### Crystals that contain lanthanum: density, effective hole mass and band gap

Set out below are the density, effective hole mass and band gap of 7 crystals that contain lanthanum. Every value was calculated with VASP 6.6.1, using PBEsol.

```
crystal             density (g/cm³)  hole mass (mₑ)  band gap (eV)
La2AlGaO6 (P4/mcc)            6.964             1.1            3.4
LaSc3Bi2O9 (Cm)               6.859             1.2            2.3
La4Ti3O12 (R-3)               6.458             1.2            3.0
LaAl2FeO6 (I-42m)             5.736             0.9            0.5
LaCuS2 (P2_1/c)               5.587             0.5            1.2
NaLaZr2O6 (Pmma)              5.464             1.8            3.6
La6Ag2SiGeS14 (P3)            4.979             1.1            1.8
```

A larger effective hole mass tends to accompany a larger band gap in this table. Compare LaSc3Bi2O9 with La2AlGaO6: the effective hole mass is larger for LaSc3Bi2O9 (1.2 mₑ, against 1.1 mₑ), whereas the band gap is smaller (2.3 eV, against 3.4 eV). No crystal in the table exceeds NaLaZr2O6 in effective hole mass (1.8 mₑ), and none falls below LaCuS2 (0.5 mₑ).